For 19 crystals of space group I-4 that contain sulfur, the table gives band gap, volume per atom and density as calculated with PBEsol in the unnamed code.

| crystal | band gap (eV) | volume per atom (Å³) | density (g/cm³) |
|---|---|---|---|
| NbSbS4 | 0.5 | 27.94 | 3.397 |
| NbInS4 | 0.9 | 26.31 | 3.534 |
| InTlTeS4 | 1.0 | 25.99 | 5.248 |
| GeSnS4 | 2.0 | 25.56 | 3.460 |
| NaIn2AgS4 | 1.0 | 25.08 | 4.045 |
| In2AgAuS4 | 0.0 | 23.72 | 5.800 |
| GaInAg2S4 | 0.6 | 22.38 | 4.903 |
| GaInAu2S4 | 0.0 | 22.14 | 6.625 |
| Cu2HgSnS4 | 0.0 | 20.82 | 5.730 |
| MgCu2SnS4 | 0.3 | 20.22 | 4.090 |
| TiZnCuAgS4 | 0.6 | 19.61 | 4.370 |
| MnCu2SnS4 | 0.0 | 19.61 | 4.540 |
| ZnCuAgGeS4 | 0.3 | 19.50 | 4.660 |
| GaInCu2S4 | 0.4 | 19.48 | 4.686 |
| Li2BeSnS4 | 2.5 | 19.36 | 2.894 |
| CuAu2PS4 | 0.2 | 19.04 | 6.722 |
| TiZnCu2S4 | 0.7 | 18.35 | 4.169 |
| AlCu2BS4 | 1.8 | 15.83 | 3.842 |
| BeSO4 | 7.0 | 11.87 | 2.449 |

CuAu2PS4 has the highest density, 6.722 g/cm³, and BeSO4 the lowest, 2.449 g/cm³. As a rule, where the density is higher, the band gap is smaller.

Against this tendency, InTlTeS4 has a higher density than MgCu2SnS4 (5.248 g/cm³ against 4.090 g/cm³) and yet a larger band gap (1.0 eV against 0.3 eV). For the 3 crystals that contain gold, the mean density is 6.382 g/cm³. For the rest it is 4.126 g/cm³.